Table of minimum direct gaps for crystals of space group I-4

This page collects the minimum direct gaps of 13 crystals of space group I-4, as calculated with HSE06@PBE in GPAW. The geometries used here come from an earlier relaxation with PBEsol. No calculation is needed for the mean atomic mass, which is fixed by the chemical formula.

| crystal | mean atomic mass (u) | minimum direct gap (eV) |
|---|---|---|
| LiGeBO4 | 22.1 | 6.91 |
| In2CdS4 | 67.2 | 2.41 |
| AlIn2BN4 | 40.4 | 2.60 |
| ZnAgPS4 | 47.5 | 3.62 |
| Ga2CdSe4 | 81.1 | 2.26 |
| CsAs4F13 | 37.8 | 7.10 |
| AgAuRe2O8 | 67.1 | 2.52 |
| KLaAu4O8 | 78.1 | 3.26 |
| Zn2CdHgTe4 | 119.3 | 1.35 |
| LiSnBO4 | 28.6 | 4.79 |
| LiLaW2O8 | 53.5 | 5.97 |
| Zn4SiSnO8 | 38.3 | 3.62 |
| LiPbBO4 | 41.3 | 3.12 |

Broadly speaking, crystals whose mean atomic mass is higher mostly have a smaller minimum direct gap. Comparing LiLaW2O8 and AlIn2BN4 shows an exception. The mean atomic mass is higher for LiLaW2O8 (53.5 u) than for AlIn2BN4 (40.4 u). The minimum direct gap, however, is larger for LiLaW2O8 (5.97 eV) than for AlIn2BN4 (2.60 eV). The series LiGeBO4 6.91 eV, LiSnBO4 4.79 eV, LiPbBO4 3.12 eV changes a single element down a group, and the minimum direct gap falls with each step.